Listed below are the change in volume per atom and distance to the site's neighbours of 8 point defects in crystals that contain aluminium, as calculated using PBE and the VASP code.

```
crystal     crystal structure                      defect  change in volume (%)  mean distance to neighbours (Å)
Al4GaInN6                  Cm                     5.56% S                  4.05                           2.3263
RbLaAl2As2                 Pm  Pb-doped, cell of 24 atoms                  1.08                           2.9325
Al2InAsP2                P3m1                      25% Cd                 -0.71                           2.5850
Al2NiCu                P4/mmm  Pt-doped, cell of 32 atoms                  0.88                           2.7679
Ga3AlN4                  P3m1   S-doped, cell of 32 atoms                  4.81                           2.2868
Al3Ru2                 I4/mmm                    6.67% Ga                  0.12                           2.7949
AlN               zinc blende  In-doped, cell of 54 atoms                  1.61                           2.1085
Al5GaAs6                 Pmm2   C-doped, cell of 24 atoms                 -5.30                           2.0232
```

No clear relation between the distance to the site's neighbours and the change in volume per atom is apparent in these data. Among the crystals considered, S-doped Ga3AlN4 has the largest change in volume per atom (4.81 %) and C-doped Al5GaAs6 the smallest (-5.30 %). Those 3 crystals that contain nitrogen show a mean change in volume per atom of 3.49 %, whereas the others show -0.79 %.